Computed values of gap between filled and empty levels and maximum atomic spin moment, point defects in crystals that contain selenium

This table holds the calculated gap between filled and empty levels and maximum atomic spin moment of 13 point defects in crystals that contain selenium. The calculations were done in VASP 6.6.1 at the r2SCAN+rVV10 level. The structures used here come from an earlier relaxation with r2SCAN.

```
crystal      crystal structure                                               defect  gap between filled and empty levels (eV)  max. spin moment of an atom (μB)
Mg4CdSe5                   R3m           Mg vacancy (site 3 of 4), cell of 29 atoms                                       0.0                              0.28
Mg7SeS6                   Imm2                                             8.33% Sb                                       0.3                              0.29
VCu3Se4                  P-43m                           Zn-doped, cell of 32 atoms                                       0.1                              0.71
Sn2SeS3                   Imm2                            P-doped, cell of 24 atoms                                       0.4                              0.32
YHSe                     P-6m2                           Sb-doped, cell of 24 atoms                                       0.0                              0.26
Mg2CdSe2S               Cmc2_1                                               25% As                                       0.6                              0.33
Al2CuAsSe2               I-4m2                           Bi-doped, cell of 30 atoms                                       0.3                              0.22
Na2SeO4                   Fddd                         Se vacancy, cell of 27 atoms                                       2.4                              1.28
InAgSe2                  I-42d                  Se-on-Ag antisite, cell of 32 atoms                                       0.0                              0.36
Zn2Pb6Se5S3                 Pm    Pb-on-S antisite (next to 3 Pb), cell of 32 atoms                                       0.0                              0.64
Mg2SeS                     R3m  Mg vacancy (next to 1 S and 3 Se), cell of 31 atoms                                       0.4                              0.38
RbLiSe                  P4/nmm                           Pt-doped, cell of 24 atoms                                       0.3                              0.56
Bi2SeO2                 I4/mmm                           Re-doped, cell of 45 atoms                                       0.1                              1.63
```

In this table, the gap between filled and empty levels and the maximum atomic spin moment show no clear relation. Looking at the maximum atomic spin moment column, the values range from 0.22 μB for Bi-doped Al2CuAsSe2 up to 1.63 μB for Re-doped Bi2SeO2.